For 6 crystals of space group R-3m that contain tellurium, the lattice parameter a, formation energy and band gap were computed at the rSCAN level with VASP. The results are collected in the table.

```json
[
  {"crystal": "AgSbTe2", "a (Å)": 4.3426, "formation energy (eV/atom)": -0.091, "band gap (eV)": 0.0},
  {"crystal": "HgPbTe2", "a (Å)": 4.4865, "formation energy (eV/atom)": -0.236, "band gap (eV)": 0.0},
  {"crystal": "TlSbTe2", "a (Å)": 4.4738, "formation energy (eV/atom)": -0.250, "band gap (eV)": 0.3},
  {"crystal": "LiSbTe2", "a (Å)": 4.3276, "formation energy (eV/atom)": -0.497, "band gap (eV)": 1.0},
  {"crystal": "NaSbTe2", "a (Å)": 4.4054, "formation energy (eV/atom)": -0.530, "band gap (eV)": 0.9},
  {"crystal": "RbBiTe2", "a (Å)": 4.6041, "formation energy (eV/atom)": -0.709, "band gap (eV)": 1.3}
]
```

Where the formation energy is higher, the band gap is, as a rule, smaller. An exception is formed by LiSbTe2 and NaSbTe2: the formation energy of LiSbTe2 (-0.497 eV/atom) is higher than that of NaSbTe2 (-0.530 eV/atom), yet its band gap (1.0 eV) is larger than that of NaSbTe2 (0.9 eV).